The change in volume per atom and distance to the site's neighbours of 7 point defects in crystals that contain sulfur were calculated with r2SCAN by means of GPAW. The values are reported in the table below.

```
crystal	crystal structure	defect	change in volume (%)	mean distance to neighbours (Å)
Pb5SeS4	Immm	25% P	-2.1	2.92
Ba3SeS2	P-6m2	8.33% La	-2.4	3.05
ZrSiS	P4/nmm	As-doped, cell of 24 atoms	0.5	2.70
Cd5HgTe3S3	P3m1	16.7% Bi	0.3	2.92
CuS	P6_3/mmc	16.7% Br	10.5	2.77
Pb2SeS	P4/nmm	12.5% P	-0.9	2.93
Zn2Cd2TeS3	P3m1	25% In	5.7	2.63
```

Of all entries, the distance to the site's neighbours of Ba3SeS2 with 8.33% La is the largest, with 3.05 Å. The distance to the site's neighbours of Zn2Cd2TeS3 with 25% In is the smallest, with 2.63 Å. In general, a larger change in volume per atom is accompanied by a smaller distance to the site's neighbours, although the relation is not strict. The tendency does not hold for CuS with 16.7% Br and As-doped ZrSiS. Here CuS with 16.7% Br has the larger change in volume per atom (10.5 %, against 0.5 % for As-doped ZrSiS), but its distance to the site's neighbours, 2.77 Å, is larger than the 2.70 Å found for As-doped ZrSiS.